Table of minimum direct gaps for crystals of three elements

For 15 crystals of three elements, the table gives the minimum direct gaps as calculated with PBEsol in VASP. Structures were not relaxed with the method used here but earlier, with PBE. The mean atomic mass follows from the chemical formula alone and did not need any calculation.

```
crystal   structure  minimum direct gap (eV)  mean atomic mass (u)
PtSnSe        P2_13                    0.701                   131
ZrSi4C5         R3m                    0.731                    26
ZnGeP2        I-42d                    1.113                    50
Li3GeC2        Imm2                    1.158                    20
Sc2AlN3       P-3m1                    1.778                    26
BiVO4      I4_1/amd                    2.607                    54
AlBiO3          R3m                    2.940                    57
CsPbF3       I4/mcm                    2.995                    79
KNbO3           R3m                    3.229                    36
ScGaO3         C2/m                    3.837                    33
Li6CdCl8      Fm-3m                    4.044                    29
ZrHfO4        P-4m2                    4.294                    56
LaLuO3         P3m1                    4.382                    72
ScPO4           I-4                    5.297                    23
Si2CO6         C222                    5.805                    18
```

Of all the crystals listed, Si2CO6 has the largest minimum direct gap (5.805 eV) and PtSnSe the smallest (0.701 eV). Comparing the mean atomic mass with the minimum direct gap does not reveal any clear pattern here. Grouping the crystals helps here: the 8 that contain oxygen have a mean minimum direct gap of 4.049 eV, the rest a mean of 1.789 eV.